### Tabulated elastic constant C13, Debye temperature and mean nearest-neighbour distance for crystals of space group P-3m1

The elastic constant C13, Debye temperature and mean nearest-neighbour distance of 16 crystals of space group P-3m1 were calculated with SevenNet-0 by means of SevenNet. The values are reported in the table below.

```
crystal    C13 (GPa)  elastic Debye temperature (K)  mean nearest-neighbour distance (Å)
Mg3Sb2          28.7                          219.3                               2.9104
CuAuSn2         60.3                          149.0                               2.7216
Cu5Au3Sn8       60.8                          157.4                               2.6872
Sr2CaO3         50.0                          451.5                               2.5278
VMnAs2          77.5                          269.2                               2.5170
MnFe2Ni9       126.3                          389.3                               2.4994
LaCe2O3        105.3                          342.7                               2.4965
Sc3C2I          45.1                          449.4                               2.4280
Bi2O3           86.6                          206.1                               2.4149
YBiO3           93.2                          278.3                               2.3459
Sc3C2Cl         55.5                          571.6                               2.3400
Zr2NbCN2       225.3                          544.7                               2.2850
Hf2TiCN2       237.1                          509.9                               2.2297
V2CrWN4        134.6                          459.0                               2.0800
Cr2MoN3        289.6                          345.0                               2.0422
TaAl4C4         91.6                          593.8                               2.0266
```

The Debye temperature ranges from 149.0 K for CuAuSn2 to 593.8 K for TaAl4C4. As a rule, though not without exceptions, the crystals with the higher Debye temperatures are those with the smaller mean nearest-neighbour distances.

An exception is provided by Sr2CaO3 and Bi2O3. The Debye temperature is higher for Sr2CaO3, at 451.5 K compared with 206.1 K, yet the mean nearest-neighbour distance of Sr2CaO3 is larger, at 2.5278 Å compared with 2.4149 Å. Another deviation is observed for Sc3C2Cl and Cr2MoN3. Of the two, the higher Debye temperature belongs to Sc3C2Cl, at 571.6 K against 345.0 K, whereas the mean nearest-neighbour distance of Sc3C2Cl is larger, at 2.3400 Å against 2.0422 Å.